Table of calculated maximum gap near the Fermi level and defect formation energy: point defects in crystals that contain yttrium

This memo collects calculated maximum gap near the Fermi level and defect formation energy for 11 point defects in crystals that contain yttrium. The calculations were run with PBE in VASP 6.6.1.

\begin{tabular}{lrrrr}
\hline
crystal & crystal structure & defect & max. gap near the Fermi level (eV) & defect formation energy (eV) \\
\hline
LaYNb2O8 & C2 & Nb vacancy (site 2 of 2), cell of 23 atoms & 3.085 & 16.619 \\
YTaO4 & P2/c & O vacancy (3-fold site), cell of 23 atoms & 2.704 & 6.518 \\
Y2Si2O7 & C2/m & O vacancy (site 2 of 3), cell of 32 atoms & 4.172 & 5.620 \\
Y2TaNbO8 & C2 & Nb-on-Y antisite (site 2 of 2), cell of 24 atoms & 2.753 & 5.483 \\
YAlInN3 & P3m1 & Al interstitial, cell of 25 atoms & 0.951 & 4.622 \\
Y2O3 & P-3m1 & Y vacancy, +1\% biaxial strain in the (0001) plane, cell of 29 atoms & 4.245 & 3.996 \\
YAuO2 & P6\_3/mmc & O vacancy, −1.5\% biaxial strain in the (0001) plane, cell of 31 atoms & 2.593 & 3.624 \\
Y2Sc3N5 & I4/mmm & N vacancy (next to 6 Sc), cell of 49 atoms & 0.262 & 2.982 \\
LaYAl2O6 & R32 & Y-on-Al antisite, cell of 40 atoms & 4.599 & 1.253 \\
YSc2Al2InN6 & P1 & Y-on-Sc antisite (site 2 of 2), cell of 36 atoms & 2.462 & 0.425 \\
La2LuY3O9 & Cm & La-on-Y antisite (site 1 of 3), cell of 30 atoms & 3.684 & 0.343 \\
\hline
\end{tabular}

In this table, the maximum gap near the Fermi level and the defect formation energy show no clear relation to each other. The mean maximum gap near the Fermi level is 3.479 eV for the 8 crystals that contain oxygen, and 1.225 eV for all the others. Of the crystals in the table, the Y-on-Al antisite in LaYAl2O6 has the largest maximum gap near the Fermi level, at 4.599 eV, and the N vacancy in Y2Sc3N5 has the smallest, at 0.262 eV. Defect energies are for neutral defects, with atoms exchanged with the pure elements.